### Table of Young's modulus, mean nearest-neighbour distance and Debye temperature for crystals that contain platinum

I calculated the Young's modulus, mean nearest-neighbour distance and Debye temperature of 8 crystals that contain platinum with PET-OMAD-S in UPET 0.3.1, and the table below lists the results.

| crystal | structure | Young's modulus (GPa) | mean nearest-neighbour distance (Å) | elastic Debye temperature (K) |
|---|---|---|---|---|
| AlPt3 | I4/mcm | 231 | 2.6481 | 304.72 |
| ScPt2 | cubic Laves | 229 | 2.7747 | 323.10 |
| PtIrSi2 | Pmn2_1 | 228 | 2.4007 | 356.70 |
| LiPt7 | Fm-3m | 227 | 2.7396 | 285.33 |
| Ta3Nb3GaPt | R3 | 196 | 2.6335 | 306.35 |
| GaPt6Pb | P4/mmm | 143 | 2.7475 | 220.98 |
| InTlPt | half-Heusler | 53 | 2.7992 | 146.57 |
| K2Pt | antifluorite | 28 | 3.2390 | 177.00 |

As a rough rule, a higher Debye temperature comes with a higher Young's modulus in these crystals. One exception is PtIrSi2: its Debye temperature is higher than that of AlPt3 (356.70 K against 304.72 K), yet its Young's modulus is lower (228 GPa against 231 GPa). The Debye temperature of PtIrSi2, 356.70 K, is the highest Debye temperature here, while that of InTlPt, 146.57 K, is the lowest Debye temperature.